For 11 crystals of space group P4/mmm, the Poisson's ratio, density and elastic constant C33 were calculated with PET-OMAD-S. The program used was UPET 0.3.1. The table below shows the results.

| crystal | Poisson's ratio | density (g/cm³) | C33 (GPa) |
|---|---|---|---|
| Al3Co | 0.3353 | 4.218 | 164 |
| TiTaAl5W | 0.2721 | 7.247 | 196 |
| TaAu | 0.3286 | 18.601 | 300 |
| TiAl2Ag | 0.2887 | 5.494 | 133 |
| ZnNi | 0.2991 | 8.971 | 199 |
| ZrTaAl2 | 0.2925 | 7.753 | 194 |
| GaPt6As | 0.3913 | 18.165 | 277 |
| TaNb2Ru3 | 0.3832 | 11.967 | 312 |
| Ge2SeS | 0.2723 | 5.246 | 170 |
| Hf2SiC | 0.2946 | 10.666 | 396 |
| CaMg2SbN | 0.1815 | 4.082 | 146 |

Crystals with a higher density mostly have a higher Poisson's ratio as well. This is a tendency, not a strict rule. Compare ZrTaAl2 and Al3Co. ZrTaAl2 has the higher density, 7.753 g/cm³ against 4.218 g/cm³. Its Poisson's ratio, however, is lower: 0.2925 against 0.3353. The Poisson's ratio is highest for GaPt6As, at 0.3913, and lowest for CaMg2SbN, at 0.1815.